Grüneisen parameter, electronic permittivity and entropy at 298 K of crystals that contain gallium

We begin with a table of 11 crystals that contain gallium and their Grüneisen parameter, electronic permittivity and entropy at 298 K. The values come from calculations with PBEsol, carried out in VASP.

\begin{tabular}{lrrrr}
\hline
crystal & structure & Grüneisen parameter at 300 K & electronic relative permittivity & entropy at 298 K (J/(K·mol of atoms)) \\
\hline
Ga2O3 & R-3c & 1.42 & 4.37 & 16.8 \\
AlGa3O6 & R3 & 1.39 & 4.06 & 15.2 \\
GaHO2 & Pmn2\_1 & 1.31 & 3.98 & 12.4 \\
NbGaO4 & P2/c & 1.07 & 5.49 & 17.2 \\
GaB3N4 & P-43m & 0.98 & 4.99 & 6.8 \\
YGaN2 & P3m1 & 0.92 & 7.00 & 21.5 \\
GaAlN2 & R3m & 0.83 & 5.18 & 13.1 \\
GaAl3N4 & Cm & 0.75 & 4.84 & 12.0 \\
VGaO4 & Cmcm & 0.72 & 4.44 & 17.2 \\
AlGa2P3 & I-4m2 & 0.62 & 9.82 & 24.6 \\
Al3GaP4 & P-43m & 0.51 & 8.89 & 22.5 \\
\hline
\end{tabular}

The electronic permittivity ranges from 3.98 for GaHO2 to 9.82 for AlGa2P3. If we compare the Grüneisen parameter with the electronic permittivity, we see a general tendency for a larger Grüneisen parameter to come with a lower electronic permittivity. The tendency is not without exceptions. Compare NbGaO4 with VGaO4: the Grüneisen parameter of NbGaO4, 1.07, is larger than the 0.72 of VGaO4, and yet the electronic permittivity of NbGaO4, 5.49, is higher than that of VGaO4, 4.44. The same kind of exception appears for Ga2O3 and GaHO2. Although the Grüneisen parameter of Ga2O3 (1.42) is larger than that of GaHO2 (1.31), the electronic permittivity of Ga2O3 (4.37) is higher than that of GaHO2 (3.98). If we take the 5 crystals that contain oxygen, their mean electronic permittivity is 4.47. For the remaining crystals it is 6.79.